**Table of Poisson's ratio, elastic constant C11 and lattice parameter a for crystals with the rock-salt structure**

We calculated the Poisson's ratio, elastic constant C11 and lattice parameter a of 15 crystals with the rock-salt structure with WC as implemented in GPAW, and the values are collected in the table.

```
crystal  Poisson's ratio  C11 (GPa)  a (Å)
BaSe                0.26      94.66   6.57
CeS                 0.28     261.91   5.62
TaC                 0.23     768.13   4.45
PbSe                0.27     140.78   6.10
TaGe                0.33     401.51   5.21
LaS                 0.30     221.02   5.81
ScN                 0.19     431.59   4.47
ZnO                 0.33     261.60   4.27
BaO                 0.28     142.35   5.52
BaS                 0.26     106.07   6.35
LaTe                0.33     162.21   6.40
PtSe                0.40     290.38   5.23
CdO                 0.35     217.86   4.69
GaN                 0.22     418.24   4.25
PdSe                0.40     248.51   5.22
```

In most cases, a larger lattice parameter a was accompanied by a lower elastic constant C11. Compared with CdO, CeS had a larger lattice parameter a (5.62 Å against 4.69 Å) but a higher elastic constant C11 (261.91 GPa against 217.86 GPa), contrary to the trend. An additional deviation was observed between TaGe and ZnO. Compared with ZnO, TaGe showed a larger lattice parameter a (5.21 Å against 4.27 Å), while its elastic constant C11 was higher (401.51 GPa against 261.60 GPa). For TaC and ScN, the lattice parameter a was almost equal, 4.45 Å versus 4.47 Å, while the elastic constant C11 was 768.13 GPa for TaC and 431.59 GPa for ScN. Replacing one element by the next one down its group increased the lattice parameter a at every step: BaO 5.52 Å, BaS 6.35 Å, BaSe 6.57 Å. Averaged over the 3 crystals that contain barium, the lattice parameter a was 6.15 Å, whereas the average over the rest was 5.14 Å.